### Computed maximum atomic spin moment and density of states near the Fermi level of some films that contain vanadium

The table below lists the maximum atomic spin moment and density of states near the Fermi level of 9 films that contain vanadium, as calculated with LDA in SIESTA 5.4.2. The crystal structures had been relaxed beforehand with another method, PBE.

```
crystal         crystal structure                    film  max. spin moment of an atom (μB)  DOS within 0.2 eV of the Fermi level (states/eV per atom)
TaVO4(100)                   Cmmm                   9.9 Å                              2.12                                                       0.42
VAg3(111)              Cu3Au type                   7.2 Å                              3.03                                                       0.98
VBiN2F2(010)                 Cmmm                  11.3 Å                              0.95                                                       0.60
Nb5V2Mn3(010)                   –  11 Å, V at the surface                              1.45                                                       1.17
VO2(100)                   rutile                   9.2 Å                              1.31                                                       0.46
VWMoSi2Ge(100)                  –   8 Å, V at the surface                              0.88                                                       0.81
VCoCu(100)                   I4mm                   7.5 Å                              1.20                                                       1.28
TiVO4(100)                  I-4m2                   3.8 Å                              0.51                                                       0.61
Ta4V2C3(10-10)                  –   8 Å, V at the surface                              1.18                                                       0.83
```

Ordering the crystals by maximum atomic spin moment does not bring any evident order to their density of states near the Fermi level.